**Calculated formation energy, minimum optical phonon frequency and minimum direct gap across crystals of space group Pmm2**

The values of formation energy, minimum optical phonon frequency and minimum direct gap in the table come from PBEsol calculations in the unnamed code on 13 crystals of space group Pmm2.

```
crystal,formation energy (eV/atom),min. optical phonon at Γ (cm⁻¹),minimum direct gap (eV)
Sr2ScNbO6,-3.15,-107,1.598
Ba2HfTiO6,-3.32,-221,2.656
Ga2In2AsP3,-0.27,55,0.555
RbYSeO,-1.97,40,0.765
Sr2HfTiO6,-3.30,-140,2.811
Ca2TaBiO6,-2.43,-139,2.013
CdPbSeS,-0.41,31,1.256
Sr2TaBiO6,-2.47,-84,2.122
LaTaSn2O6,-2.25,-165,1.253
Mg3Cd3SeS5,-0.98,49,0.958
Zn4SeS3,-0.78,67,1.736
HgPbSeS,-0.21,13,0.906
W3MoO12,-2.14,-222,0.355
```

Sr2HfTiO6 shows the largest minimum direct gap in the table (2.811 eV), while W3MoO12 shows the smallest (0.355 eV). Where the minimum direct gap is larger, the formation energy is usually lower.

One exception involves CdPbSeS and W3MoO12. The minimum direct gap of CdPbSeS is larger (1.256 eV against 0.355 eV), but its formation energy is higher (−0.41 eV/atom against −2.14 eV/atom). The comparison of Zn4SeS3 with LaTaSn2O6 gives a further exception. With 1.736 eV against 1.253 eV, Zn4SeS3 has the larger minimum direct gap, while its formation energy of −0.78 eV/atom is higher than the −2.25 eV/atom of LaTaSn2O6. A minimum direct gap of 1.256 eV for CdPbSeS and 1.253 eV for LaTaSn2O6 puts the two close together, but the formation energy sets them apart: −0.41 eV/atom against −2.25 eV/atom. The 3 crystals that contain strontium have a mean minimum direct gap of 2.177 eV, the others one of 1.245 eV. We report imaginary phonon frequencies as negative values in the table. Any such value means that the structure is not stable in this form.